We report here the effective electron mass, formation energy and effective hole mass of 12 crystals that contain magnesium, each calculated with PBEsol in SIESTA.

| crystal | electron mass (mₑ) | formation energy (eV/atom) | hole mass (mₑ) |
|---|---|---|---|
| BaMg2Hg3O6 (C2/m) | 0.405 | -1.5749 | 2.5 |
| Mg3SeS2 (P-6m2) | 0.471 | -1.3780 | 0.5 |
| MgSn4O5 (P6_3mc) | 0.586 | -1.3310 | 1.8 |
| Mg2CdHg3O6 (C2/m) | 0.390 | -1.3004 | 1.7 |
| Mg4CdS5 (R3m) | 0.231 | -1.2928 | 0.6 |
| MgZnAl4S8 (F-43m) | 0.389 | -1.2840 | 0.7 |
| Mg4CdSe4S (Imm2) | 0.182 | -1.1281 | 0.5 |
| Ca2MgC3N6 (C2/m) | 0.625 | -0.9647 | 0.9 |
| Mg3Cd2Te2Se3 (R3m) | 0.129 | -0.8070 | 0.3 |
| MgCdHgSe3 (P3m1) | 0.045 | -0.6783 | 0.1 |
| MgGeN2 (R-3m) | 0.379 | -0.6379 | 0.7 |
| Mg2Cd2HgTe5 (R3m) | 0.079 | -0.4543 | 0.2 |

At -0.4543 eV/atom, the formation energy of Mg2Cd2HgTe5 is the highest in the table. That of BaMg2Hg3O6, -1.5749 eV/atom, is the lowest. A higher formation energy mostly goes together with a smaller effective electron mass.

For Ca2MgC3N6 and Mg2CdHg3O6, the trend does not hold: the formation energy is -0.9647 eV/atom for Ca2MgC3N6 and -1.3004 eV/atom for Mg2CdHg3O6, whereas the effective electron mass is 0.625 mₑ and 0.390 mₑ, respectively, so the effective electron mass of Ca2MgC3N6 is larger. The 3 crystals that contain oxygen have a mean formation energy of -1.4021 eV/atom, compared with -0.9583 eV/atom for the rest.